Calculations with LDA (VWN) in FLEUR gave Fermi velocity and density of states near the Fermi level for 17 crystals that contain tin, as tabulated below. Geometries come from an earlier relaxation with r2SCAN.

```
crystal      structure  mean Fermi velocity (×10⁵ m/s)  DOS within 0.2 eV of the Fermi level (states/eV per atom)
AuSn         NiAs type                           11.56                                                       0.33
InAuSn    half-Heusler                           10.54                                                       0.36
AuSn              Cmcm                           10.40                                                       0.45
Cu2SnSb           Cmmm                           10.19                                                       0.39
AuSn            P2_1/m                           10.10                                                       0.41
MgAuSn    half-Heusler                            9.84                                                       0.35
MgAgSn    half-Heusler                            9.77                                                       0.36
Mg3Sn       Cu3Au type                            9.56                                                       0.40
MgZnSn    half-Heusler                            9.16                                                       0.24
Sn2C      antifluorite                            7.54                                                       0.27
NiSn         NiAs type                            6.82                                                       0.54
HgSnTeSe          Pmm2                            6.62                                                       0.21
Li2Sn     antifluorite                            6.37                                                       0.67
Ni2CuSn          F-43m                            6.21                                                       0.55
SiSn              R-3m                            4.45                                                       0.23
CoCu2Sn        Heusler                            3.70                                                       0.84
Pt3Sn       Cu3Au type                            3.08                                                       0.30
```

Knowing Fermi velocity gives no clear indication of density of states near the Fermi level for these crystals. Mean density of states near the Fermi level is 0.59 states/eV per atom for the 3 crystals that contain copper and 0.37 states/eV per atom for the rest. Values of density of states near the Fermi level range from 0.21 states/eV per atom for HgSnTeSe to 0.84 states/eV per atom for CoCu2Sn.